# Mean nearest-neighbour distance, work function and surface energy, films with (111) faces

10 films with (111) faces. Columns: mean nearest-neighbour distance, work function and surface energy. Values calculated with r2SCAN, run in the unnamed plane-wave code.

```
crystal,crystal structure,film,mean nearest-neighbour distance (Å),work function (eV),surface energy (J/m²)
YB6(111),Pm-3m,9.3 Å,1.7986,4.26,1.4
GdPt3(111),Cu3Au type,11.8 Å,2.8717,4.26,1.6
Th3Na(111),Cu3Au type,11.4 Å,3.4139,3.39,0.8
LiAl3(111),Cu3Au type,16.3 Å,2.7895,3.91,0.9
YSn3(111),Cu3Au type,10.7 Å,3.1482,3.89,0.4
Mg2Sc6O(111),Fm-3m,10.4 Å,2.4324,3.92,1.3
Al2Au(111),antifluorite,13.9 Å,2.5764,4.36,1.2
Cu3Pt(111),Cu3Au type,8.6 Å,2.5715,4.97,1.6
TiPt3(111),Cu3Au type,13.5 Å,2.6589,5.28,1.8
Ir(111),fcc,8.8 Å,2.6831,5.53,2.4
```

Where the surface energy is higher, the work function is mostly larger too. YB6(111) vs Al2Au(111): the surface energy of YB6(111) is higher (1.4 J/m² vs 1.2 J/m²), its work function smaller (4.26 eV vs 4.36 eV). Contrary to the trend. The largest work function belongs to Ir(111) (5.53 eV) and the smallest to Th3Na(111) (3.39 eV).